Calculated density of states near the Fermi level and work function of films that contain zinc

Shown below are 17 films that contain zinc with their density of states near the Fermi level and work function. All values were calculated with PBEsol using GPAW.

| crystal | crystal structure | film | DOS within 0.2 eV of the Fermi level (states/eV per atom) | work function (eV) |
|---|---|---|---|---|
| CaZnAg(001) | C2/m | 21.1 Å | 0.542 | 2.965 |
| Ca2ZnHg(110) | – | 10 Å, Zn at the surface | 0.793 | 3.139 |
| Ce2ZnCu3(010) | Cm | 4.4 Å | 2.588 | 3.542 |
| Zn2Al2Sn(010) | – | 14 Å, Sn at the surface | 0.332 | 4.030 |
| Zr2ZnNiGe2(010) | Immm | 3.8 Å | 0.914 | 4.040 |
| ZnCo(11-20) | WC type | 3.8 Å | 1.143 | 4.047 |
| MgZnPb2(100) | – | 11 Å, Zn at the surface | 0.430 | 4.075 |
| Zn2Al3(010) | Immm | 21.3 Å | 0.361 | 4.106 |
| Zn2Au3(001) | – | 7 Å, Zn at the surface | 0.426 | 4.114 |
| Zr4Zn2CoPd(110) | – | 10 Å, Co at the surface | 1.190 | 4.133 |
| ScZn2Ag3(110) | – | 7 Å, Zn at the surface | 0.634 | 4.258 |
| Zr2Hf2ZnCd(110) | – | 9 Å, Cd at the surface | 0.934 | 4.279 |
| Zn3Ga3Au2Hg(10-10) | – | 12 Å, Hg at the surface | 0.353 | 4.475 |
| ZnNiSn2(11-20) | P-3m1 | 6.2 Å | 0.584 | 4.522 |
| ZnCu(110) | CsCl type | 6.2 Å | 0.360 | 4.674 |
| ZnGaNi2(110) | P4/mmm | 4.0 Å | 0.689 | 4.720 |
| MnZn(110) | CsCl type | 12.5 Å | 0.758 | 4.783 |

Of the crystals in the table, MnZn(110) has the largest work function at 4.783 eV, and CaZnAg(001) has the smallest, at 2.965 eV. In this table, the work function and the density of states near the Fermi level show no clear relation to each other.